### Density of states near the Fermi level, distance to the site's neighbours and change in volume per atom for a set of point defects in crystals that contain tantalum: calculated values

This section reports calculated density of states near the Fermi level, distance to the site's neighbours and change in volume per atom for 17 point defects in crystals that contain tantalum. All values were obtained with PBE as implemented in VASP.

```
crystal,crystal structure,defect,DOS within 0.4 eV of the Fermi level (states/eV per atom),mean distance to neighbours (Å),change in volume (%)
Ta2NbN3,P-6,16.7% Zr,0.12,2.1101,1.029
TaNbVN3,R3,"Mo-doped, cell of 24 atoms",0.14,2.1731,-0.767
Ta3NbN4,Pm,8.33% Zr,0.32,2.1972,1.077
TaC,rock salt,"V-doped, cell of 32 atoms",0.34,2.2044,-0.974
ZrTa2WC4,Cmmm,"Mo-doped, cell of 32 atoms",0.32,2.2208,-0.010
Ta2NbSiC2,I4mm,"Hf-doped, cell of 30 atoms",0.33,2.2271,0.607
Ta5NbC6,Pmmm,20% Mo,0.38,2.2343,-1.117
TaMoN2,Pmm2,12.5% O,0.43,2.2847,1.264
TaNbC2,P-3m1,11.1% Zr,0.34,2.2865,0.755
ZrTaC2,P4/mmm,"Mn-doped, cell of 32 atoms",0.30,2.3118,-0.380
TaNb2N3,P-6m2,"Ru-doped, cell of 24 atoms",0.20,2.3218,-0.149
ZrTaB2,R-3m,12.5% Cl,0.32,2.5112,3.420
TaW2MoP4,Pmm2,25% Nb,0.42,2.5129,1.051
Ta3Ga2,P4/mbm,12.5% Si,0.34,2.6404,-0.706
Ta3Nb3Ga4,Amm2,25% Sn,0.40,2.8151,4.619
TiTaNi4,F-43m,"Hf-doped, cell of 24 atoms",1.23,2.8653,1.360
Ta3Sb,Pm-3n,"Ge-doped, cell of 32 atoms",0.52,2.9108,-0.825
```

Crystals with a higher density of states near the Fermi level tend to have a larger distance to the site's neighbours as well, although the relation is not strict. Not every pair follows the trend, however. V-doped TaC has a higher density of states near the Fermi level than Ru-doped TaNb2N3, with 0.34 states/eV per atom compared with 0.20 states/eV per atom, but its distance to the site's neighbours of 2.2044 Å is smaller than the 2.3218 Å of Ru-doped TaNb2N3. At the two ends of the range in density of states near the Fermi level are Ta2NbN3 with 16.7% Zr, with 0.12 states/eV per atom, and Hf-doped TiTaNi4, with 1.23 states/eV per atom.